### Data: elastic constant C44, lattice parameter a, transverse speed of sound and elastic constant C33 of crystals of space group P6_3mc that contain tellurium

For each of 6 crystals of space group P6_3mc that contain tellurium, the table gives elastic constant C44, lattice parameter a, transverse speed of sound and elastic constant C33. These are PBEsol results obtained with VASP.

| crystal | C44 (GPa) | a (Å) | transverse speed of sound (km/s) | C33 (GPa) |
|---|---|---|---|---|
| HgCdTe2 | 11.64 | 4.601 | 1.4 | 69 |
| MgHgTe2 | 10.21 | 4.598 | 1.4 | 59 |
| HgZnTe2 | 15.36 | 4.443 | 1.6 | 81 |
| MgZnCdTe3 | 11.90 | 4.465 | 1.7 | 75 |
| Zn2HgTe3 | 16.09 | 4.381 | 1.7 | 91 |
| CuTeCN | 7.57 | 4.271 | 1.9 | 157 |

In most cases, the higher the elastic constant C33, the smaller the lattice parameter a. The tendency does not hold for HgCdTe2 and MgHgTe2. Although the elastic constant C33 of HgCdTe2 (69 GPa) is higher than that of MgHgTe2 (59 GPa), its lattice parameter a (4.601 Å) is larger than that of MgHgTe2 (4.598 Å).